## Results: band gap and surface energy of films with (100) faces

For 9 films with (100) faces, the band gap and surface energy were computed with r2SCAN using GPAW, and the results are collected in the following table.

| crystal | crystal structure | film | band gap (eV) | surface energy (J/m²) |
|---|---|---|---|---|
| KHF2(100) | I4/mcm | 5.5 Å | 7.923 | 0.3 |
| AlGa2Sb3(100) | Imm2 | 6.5 Å | 0.298 | 0.6 |
| ZrS2(100) | Pca2_1 | 9.6 Å | 1.496 | 1.0 |
| HfSnO4(100) | Cmmm | 13.4 Å | 2.049 | 1.2 |
| LaRhSi3(100) | I4mm | 6.4 Å | 0.000 | 1.2 |
| TiAl(100) | P4/nmm | 5.6 Å | 0.000 | 1.6 |
| TiW(100) | Cmmm | 11.0 Å | 0.000 | 2.8 |
| TaW(100) | Cmmm | 4.8 Å | 0.000 | 3.6 |
| TaW2Mo2(100) | C2/m | 12.9 Å | 0.000 | 3.6 |

- When the crystals are compared in pairs, the one with the higher surface energy usually has the smaller band gap.
- This does not hold for HfSnO4(100) compared with AlGa2Sb3(100). With a higher surface energy, 1.2 J/m² versus 0.6 J/m², HfSnO4(100) nonetheless has a larger band gap, 2.049 eV versus 0.298 eV.
- Averaged over the 3 crystals that contain tungsten, the surface energy is 3.3 J/m². For the remaining crystals the mean is 1.0 J/m².